Computed density and maximum zone-centre phonon frequency without LO shift across crystals that contain aluminium

The table covers 12 crystals that contain aluminium. Each row gives density and maximum zone-centre phonon frequency without LO shift as calculated with r2SCAN, using the unnamed code.

\begin{tabular}{lrrr}
\hline
crystal & structure & density (g/cm³) & max. phonon at Γ, no LO shift (cm⁻¹) \\
\hline
Al3B2AsP4 & R3m & 2.87 & 713 \\
Al2InP3 & P3m1 & 3.26 & 444 \\
Al2Cu2SeS3 & C2 & 3.87 & 437 \\
ScAlN2 & P4/mmm & 4.15 & 651 \\
Al2Ga2As3P & P-4m2 & 4.20 & 427 \\
Al3Ga2InAs6 & Pm & 4.58 & 371 \\
Al3InSb4 & R3m & 4.60 & 326 \\
LaAl & CsCl type & 4.97 & 190 \\
AlGa2In2Sb5 & I-4m2 & 5.31 & 320 \\
AlIn & R-3m & 5.52 & 204 \\
MnAlFe2 & Heusler & 6.47 & 317 \\
MnAlRu2 & Heusler & 8.97 & 341 \\
\hline
\end{tabular}

MnAlRu2 has the highest density in the table, 8.97 g/cm³, and Al3B2AsP4 the lowest, 2.87 g/cm³. On the whole, the maximum zone-centre phonon frequency without LO shift falls as the density rises: where the density is higher, the maximum zone-centre phonon frequency without LO shift tends to be lower. Against this tendency, MnAlRu2 has a higher density than LaAl (8.97 g/cm³ against 4.97 g/cm³) and yet a higher maximum zone-centre phonon frequency without LO shift (341 cm⁻¹ against 190 cm⁻¹). Nearly the same density, 4.15 g/cm³ for ScAlN2 and 4.20 g/cm³ for Al2Ga2As3P, comes here with clearly different values of maximum zone-centre phonon frequency without LO shift: 651 cm⁻¹ and 427 cm⁻¹.